The table covers 13 crystals that contain tellurium. Its columns give the longitudinal speed of sound, Debye temperature and volume per atom, as calculated with MACE-MPA-0 in MACE 0.3.16.

```
crystal            longitudinal speed of sound (km/s)  elastic Debye temperature (K)  volume per atom (Å³)
MgHgTe2 (P6_3mc)                                 3.06                         156.60                35.845
Hg2TeSe (P3m1)                                   2.71                         137.23                34.065
Mg6Te5Se (P31m)                                  3.85                         197.93                33.114
MgZn2CdTe4 (Cm)                                  3.49                         185.12                32.776
CdFeTe2 (P-4m2)                                  3.32                         167.36                32.371
BeSnPb2Te4 (P2/m)                                2.65                         150.28                31.003
Zn6Te5Se (P31m)                                  3.77                         217.35                28.753
PdPt3Te8 (R-3)                                   3.31                         185.70                25.156
Zn4Te2SeS (P2/m)                                 3.94                         250.85                20.788
Cu4TeSe5 (I4/m)                                  4.06                         249.89                18.982
Zr3HfTe2S2O4 (P1)                                4.82                         293.10                16.825
Ni2PtTeO6 (R3)                                   5.41                         379.91                11.822
Zn3TeO6 (R3)                                     5.60                         373.50                11.229
```

- Most crystals with a higher Debye temperature show a smaller volume per atom.
- Mg6Te5Se and BeSnPb2Te4 are an exception. Mg6Te5Se has the higher Debye temperature (197.93 K against 150.28 K). Yet its volume per atom is larger, at 33.114 Å³ against 31.003 Å³.
- Among these crystals, the volume per atom is largest for MgHgTe2 and smallest for Zn3TeO6. The values are 35.845 Å³ and 11.229 Å³.
- The mean volume per atom is 13.292 Å³ for the 3 crystals that contain oxygen. It is 29.285 Å³ for the rest.